Here you find 10 crystals that contain tin with their band gap and formation energy, each calculated with PBEsol in GPAW 26.7.0.

| crystal | structure | band gap (eV) | formation energy (eV/atom) |
|---|---|---|---|
| Y4Ti3SnO14 | R-3m | 3.00 | -3.24 |
| GeSn | P2 | 0.00 | 0.09 |
| Fe6Si2GeSn3 | P-6m2 | 0.00 | -0.14 |
| KBa2Na3Sn2O8 | P1 | 1.56 | -1.84 |
| Co3Pt4Sn4 | P3m1 | 0.00 | -0.19 |
| CaTi2SnO6 | Fm-3m | 1.39 | -2.71 |
| GeSnSe4 | I-4 | 1.15 | -0.25 |
| SnP2 | Pa-3 | 0.00 | -0.05 |
| Sn3PbO8 | Cmmm | 0.18 | -1.54 |
| CuAg2Sn | P3m1 | 0.00 | 0.15 |

- The 4 crystals that contain oxygen have a mean band gap of 1.53 eV. The others average 0.19 eV.
- In general, a larger band gap goes with a lower formation energy in this table.
- The tendency breaks for KBa2Na3Sn2O8 and CaTi2SnO6. With 1.56 eV against 1.39 eV, the band gap of KBa2Na3Sn2O8 is larger, yet its formation energy (-1.84 eV/atom) is higher than that of CaTi2SnO6 (-2.71 eV/atom).